## Computed values of ionisation energy and band gap for films with (001) faces

This table presents the ionisation energy and band gap of 12 films with (001) faces. The values were computed with WC using SIESTA 5.4.2. The atomic positions and cell shapes had been optimized beforehand with PBEsol.

| crystal | crystal structure | film | ionisation energy (eV) | band gap (eV) |
|---|---|---|---|---|
| BaLa2HfO6(001) | P2_1/c | 13.1 Å | 3.707 | 3.2 |
| ZrHfO4(001) | P2_1 | 15.6 Å | 4.253 | 3.4 |
| SiGe2H(001) | – | 10 Å, H-capped, H at the surface | 4.497 | 0.9 |
| CaTe(001) | rock salt | 18.9 Å | 4.504 | 1.7 |
| HfGeO4(001) | P2/c | 7.4 Å | 5.530 | 2.5 |
| SiGe2Cl(001) | – | 10 Å, H-capped, Cl at the surface | 5.568 | 0.7 |
| CsSrBr3(001) | Pnma | 4.0 Å | 5.705 | 4.3 |
| HfTiO4(001) | P2/c | 10.1 Å | 5.881 | 2.2 |
| Zr3Se2O4(001) | – | 8 Å, Se at the surface | 5.912 | 0.8 |
| TiO2(001) | Pnma | 9.0 Å | 6.438 | 2.6 |
| CdSe2O5(001) | C2/c | 13.1 Å | 6.572 | 3.0 |
| MgTaNbO6(001) | P-42_1m | 9.2 Å | 7.458 | 1.8 |

Of all the entries, MgTaNbO6(001) shows the highest ionisation energy (7.458 eV) and BaLa2HfO6(001) the lowest (3.707 eV). No clear relation between the ionisation energy and the band gap appears in this table. A mean ionisation energy of 4.843 eV is found for the 4 entries that contain hafnium, against 5.832 eV for the rest of the table. Although the ionisation energy of HfGeO4(001) (5.530 eV) is close to that of SiGe2Cl(001) (5.568 eV), the two differ markedly in band gap, with 2.5 eV and 0.7 eV.